The table lists the distance to the site's neighbours and change in volume per atom of 13 point defects in crystals that contain nitrogen, calculated with CHGNet 0.3.0 in the chgnet package.

| crystal | crystal structure | defect | mean distance to neighbours (Å) | change in volume (%) |
|---|---|---|---|---|
| GaIn2N3 | P3m1 | Hg-doped, cell of 24 atoms | 2.24 | 0.459 |
| Al7GaN8 | Pm | 12.5% C | 1.95 | 2.661 |
| YSc2N3 | Immm | 16.7% C | 2.39 | 1.630 |
| GaAlN2 | P3m1 | 12.5% O, +0.5% biaxial strain in the (0001) plane | 2.00 | 0.659 |
| Hf2TiNbN4 | Pmn2_1 | 25% Na | 2.31 | −0.426 |
| Ga3InN4 | P3m1 | 8.33% Ge | 1.93 | 0.500 |
| LiMoN2 | Cm | 11.1% Ru, +2% biaxial strain in the (10-10) plane | 2.11 | −0.246 |
| Si2GeN4 | P2_1/m | 6.25% C | 1.77 | 1.045 |
| ZrTi2CN2 | P3m1 | 12.5% B | 2.22 | 1.356 |
| Ga5InN6 | Pm | 16.7% C | 1.99 | 2.467 |
| YSc2InN4 | P4mm | 25% Zr, −0.75% biaxial strain in the (001) plane | 2.27 | 2.601 |
| W2MoN3 | Amm2 | 6.67% P, +1% biaxial strain in the (001) plane | 2.35 | 1.823 |
| Li2CN2 | I4/mmm | S-doped, cell of 45 atoms | 1.64 | 3.986 |

The distance to the site's neighbours and the change in volume per atom appear unrelated across these crystals.